Volume per atom, formation energy and density across crystals of space group P-4m2 that contain antimony

For 8 crystals of space group P-4m2 that contain antimony, the table gives the volume per atom, formation energy and density as PBE calculations in VASP yield them. Unlike the other columns, the mean atomic mass needs no calculation, since the formula fixes it.

```
crystal       mean atomic mass (u)  volume per atom (Å³)  formation energy (eV/atom)  density (g/cm³)
Al2BiSb                      96.18                31.669                      −0.045             5.04
Ga2In4Sb3As3                 99.06                30.908                      −0.165             5.32
LiTlSnSb2                   114.71                35.674                      −0.083             5.34
Ga6BiSbAs4                   87.40                26.276                      −0.215             5.52
AlIn2TlSb4                  118.51                35.391                      −0.057             5.56
Ca2Pb3Sb3                   133.38                29.374                      −0.367             7.54
LuSbN2F2                     60.46                12.908                      −1.561             7.78
Nb6GaSb                      93.61                17.967                      −0.229             8.65
```

The table shows a tendency for the formation energy to increase along with the volume per atom. One exception involves LiTlSnSb2 and Al2BiSb. Although LiTlSnSb2 has the larger volume per atom, with 35.674 Å³ against 31.669 Å³, its formation energy of −0.083 eV/atom is lower than that of Al2BiSb, −0.045 eV/atom. LiTlSnSb2 has the largest volume per atom in the table, 35.674 Å³, and LuSbN2F2 the smallest, 12.908 Å³.

The densities from PBE usually come out slightly too low, because the volumes it gives are slightly larger than measured.